A table of surface energy and mean nearest-neighbour distance for films that contain silicon

For this part of the report we calculated the surface energy and mean nearest-neighbour distance of 9 films that contain silicon using MACE-MPA-0 in MACE 0.3.16, and the results are collected in the table.

| crystal | crystal structure | film | surface energy (J/m²) | mean nearest-neighbour distance (Å) |
|---|---|---|---|---|
| Y2HfSiO7(010) | Cm | 13.8 Å | 1.18 | 1.865 |
| CoNiSi4(110) | I4_1/amd | 7.5 Å | 1.40 | 2.305 |
| TiNiSi(110) | half-Heusler | 5.9 Å | 2.02 | 2.326 |
| CoRuSiGe(110) | P4mm | 4.4 Å | 1.17 | 2.387 |
| TiSi2(001) | Cmcm | 5.3 Å | 1.84 | 2.462 |
| W2MoSi6(100) | C2/m | 17.6 Å | 2.33 | 2.533 |
| HfTiSiGe(010) | P2_1/m | 7.4 Å | 1.68 | 2.536 |
| YbZrSi2(010) | Amm2 | 4.1 Å | 1.42 | 2.594 |
| Zr2SiPb(100) | Pmn2_1 | 6.0 Å | 1.30 | 2.777 |

The surface energy and the mean nearest-neighbour distance do not seem to be connected in any clear way here. The largest mean nearest-neighbour distance we found belongs to Zr2SiPb(100), at 2.777 Å. The smallest belongs to Y2HfSiO7(010), at 1.865 Å.